### Listing of formation energy, band gap, volume per atom and effective electron mass for crystals of space group P6_3

The table lists formation energy, band gap, volume per atom and effective electron mass for 11 crystals of space group P6_3, calculated with PBEsol in VASP.

```
crystal    formation energy (eV/atom)  band gap (eV)  volume per atom (Å³)  electron mass (mₑ)
AgIO3                         -0.3640          2.012                16.122                 0.9
Y3GaCdS7                      -1.5589          2.063                20.463                 0.5
La3AgGeS7                     -1.5753          1.832                22.333                 0.9
Y3AlCdS7                      -1.6414          2.126                20.426                 0.5
La3AgSiS7                     -1.6641          1.805                22.095                 1.0
KGaSnO4                       -1.7218          2.281                17.944                 0.4
SiCO4                         -1.8734          6.088                11.605                 0.6
KGaGeO4                       -1.9085          3.180                15.821                 0.4
KGaSiO4                       -2.4197          3.963                14.845                 0.5
NaAlSiO4                      -2.7811          4.057                14.056                 0.5
KScSiO4                       -2.9418          4.287                16.786                 0.5
```

At the top in volume per atom stands La3AgGeS7 with 22.333 Å³, at the bottom SiCO4 with 11.605 Å³. As a rule, where the band gap is larger, the volume per atom is smaller. Not every pair follows the rule. The band gap of Y3AlCdS7 is larger than that of AgIO3, 2.126 eV against 2.012 eV, yet its volume per atom, 20.426 Å³, is larger than that of AgIO3, 16.122 Å³. The mean volume per atom is 21.329 Å³ for the 4 crystals that contain sulfur and 15.311 Å³ for all others.